Calculated Fermi velocities of crystals that contain vanadium

This table covers 13 crystals that contain vanadium. Their Fermi velocities were obtained from calculations with r2SCAN in VASP. The geometries used here come from an earlier relaxation with PBEsol. The mean atomic mass is not a calculated result but follows directly from the chemical formula.

```
crystal  structure  mean atomic mass (u)  mean Fermi velocity (×10⁵ m/s)
VAuSeO        Pmm2                  85.7                            3.85
TaVCN          R3m                  64.5                            4.80
HfVN2       P4/mmm                  64.4                            4.96
TiVGe2        Pmmm                  61.0                            3.95
VNi3        I4/mmm                  56.8                            2.93
VMn        WC type                  52.9                            3.22
VGe2B          R3m                  51.8                            5.60
TiV        WC type                  49.4                            2.66
VAl        WC type                  39.0                            3.93
VN        wurtzite                  32.5                            2.43
VN       rock salt                  32.5                            4.52
VC       rock salt                  31.5                            4.99
VC         WC type                  31.5                            3.79
```

In these crystals, the mean atomic mass and the Fermi velocity do not appear to be related in any clear way.